### Maximum atomic spin moment and maximum gap near the Fermi level computed for point defects in crystals that contain oxygen

For 11 point defects in crystals that contain oxygen, the table gives the maximum atomic spin moment and maximum gap near the Fermi level as calculated in VASP at the r2SCAN0 level. All structures had been relaxed beforehand with r2SCAN.

```
crystal          crystal structure                                      defect  max. spin moment of an atom (μB)  max. gap near the Fermi level (eV)
Mg2ZnO3                      P-3m1                Zn vacancy, cell of 23 atoms                              0.26                                 5.0
Sc2Ti2O7                      C2/m                                      25% Mg                              0.20                                 4.8
Li14P2N6O3                     P-3  Li vacancy (9-fold site), cell of 24 atoms                              0.22                                 4.7
TiNiO3                         R-3                  Nb-doped, cell of 40 atoms                              1.76                                 4.3
KReO4                       I4_1/a                  Sr-doped, cell of 24 atoms                              0.43                                 4.2
BeO                       wurtzite  middle pair of P dopants, cell of 32 atoms                              0.36                                 3.9
LaY2Sc3O9                       Cm                  Ca-doped, cell of 30 atoms                              0.67                                 3.3
Li4Nb3Mn3Te2O16                 Cm  Li vacancy (site 1 of 4), cell of 27 atoms                              4.58                                 3.3
Cr2CoO4                     spinel                 O vacancy, cell of 27 atoms                              2.93                                 3.3
Li2TaSbO6                       R3                  Mo-doped, cell of 40 atoms                              0.87                                 3.3
MnNiHO3                     Cmc2_1           Li interstitial, cell of 25 atoms                              4.49                                 1.3
```

Compared pair by pair, the crystal whose maximum gap near the Fermi level is larger usually has the smaller maximum atomic spin moment. Nb-doped TiNiO3 and BeO (middle pair of P dopants) run counter to this tendency. The maximum gap near the Fermi level of Nb-doped TiNiO3 (4.3 eV) exceeds that of BeO (middle pair of P dopants) (3.9 eV), whereas the maximum atomic spin moment of Nb-doped TiNiO3 (1.76 μB) is larger than that of BeO (middle pair of P dopants) (0.36 μB). The maximum gap near the Fermi level ranges from 1.3 eV for the Li interstitial in MnNiHO3 to 5.0 eV for the Zn vacancy in Mg2ZnO3.